I calculated the surface energy, mean nearest-neighbour distance, density of states near the Fermi level and work function of 7 films with (11-20) faces with PBE in VASP 6.6.1, and the results are in the table below.

```
crystal        crystal structure   film  surface energy (J/m²)  mean nearest-neighbour distance (Å)  DOS within 0.2 eV of the Fermi level (states/eV per atom)  work function (eV)
Ru(11-20)                    hcp  9.5 Å                   3.44                                 2.62                                                        1.4               4.473
InAgSn(11-20)               P3m1  8.5 Å                   0.30                                 2.92                                                        0.5               4.066
NiPt(11-20)              WC type  5.4 Å                   1.90                                 2.49                                                        1.8               5.044
Si2GeC(11-20)                R3m  5.1 Å                   0.65                                 2.00                                                        0.3               4.782
PdTe(11-20)            NiAs type  8.4 Å                   0.44                                 2.71                                                        0.5               4.746
Cu2Pt(11-20)               P-3m1  4.0 Å                   1.76                                 2.53                                                        0.8               4.844
AlAg(11-20)              WC type  4.4 Å                   0.96                                 2.66                                                        0.5               4.345
```

The lowest density of states near the Fermi level belongs to Si2GeC(11-20), at 0.3 states/eV per atom. The highest belongs to NiPt(11-20), at 1.8 states/eV per atom. Crystals with a higher density of states near the Fermi level mostly have a higher surface energy as well. This does not hold for InAgSn(11-20) and Si2GeC(11-20). Although InAgSn(11-20) has a higher density of states near the Fermi level, 0.5 states/eV per atom against 0.3 states/eV per atom, its surface energy of 0.30 J/m² is lower than the 0.65 J/m² of Si2GeC(11-20).